The table lists the density of states near the Fermi level and distance to the site's neighbours of 10 point defects in crystals that contain nitrogen, as calculated at the PBEsol level with the unnamed code.

| crystal | crystal structure | defect | DOS within 0.4 eV of the Fermi level (states/eV per atom) | mean distance to neighbours (Å) |
|---|---|---|---|---|
| W2N3 | – | O-doped, sheet, cell of 35 atoms | 0.4 | 2.06 |
| Ga2In2AsN3 | R3m | Zn-doped, cell of 32 atoms | 0.1 | 2.07 |
| MoN | P6_3mc | Mn-doped, cell of 32 atoms | 0.4 | 2.12 |
| Hf3TiN4 | C2/m | C-doped, cell of 48 atoms | 0.3 | 2.19 |
| ZrHfN2 | P-6m2 | Mo-doped, cell of 36 atoms | 0.3 | 2.22 |
| TiN | rock salt | Gd-doped, cell of 32 atoms | 0.4 | 2.24 |
| HfN | NiAs type | C-doped, cell of 48 atoms | 0.2 | 2.25 |
| ZrN | rock salt | 6.25% Li | 0.3 | 2.28 |
| NbN | WC type | Lu-doped, cell of 36 atoms | 0.3 | 2.29 |
| Hf2TiN3 | P2_1/m | S-doped, cell of 24 atoms | 0.4 | 2.41 |

No systematic dependence of the distance to the site's neighbours on the density of states near the Fermi level can be discerned from these data. Averaged over the 3 crystals that contain titanium, the distance to the site's neighbours is 2.28 Å. For the remaining crystals, the average is 2.18 Å.